**Calculated minimum direct gaps for crystals that contain sulfur**

Calculated values of the minimum direct gaps for 9 crystals that contain sulfur are collected in the table. The calculations used PBE+D3(BJ) in ABINIT. Structures were not relaxed with the method used here but earlier, with PBEsol. One column is not a calculated result: the mean atomic mass, which is fixed by the formula.

```
crystal,structure,minimum direct gap (eV),mean atomic mass (u)
Cd2HgS3,P3m1,0.439,86.93
Cd4TeS3,P-43m,0.738,84.18
Cd3SeS2,I-4m2,0.887,80.05
MgCd5S6,P3m1,1.407,64.89
ZnS,NiAs type,1.859,48.72
ZnS,P6_3mc,2.241,48.72
ZnS,R3m,2.252,48.72
ZnS,wurtzite,2.293,48.72
Mg3SeS2,I-4m2,3.017,36.00
```

Of all the crystals listed, Mg3SeS2 has the largest minimum direct gap (3.017 eV) and Cd2HgS3 the smallest (0.439 eV). A higher mean atomic mass mostly goes with a smaller minimum direct gap in this table. Splitting the table, the 4 crystals that contain cadmium give a mean minimum direct gap of 0.868 eV and the remaining ones 2.332 eV.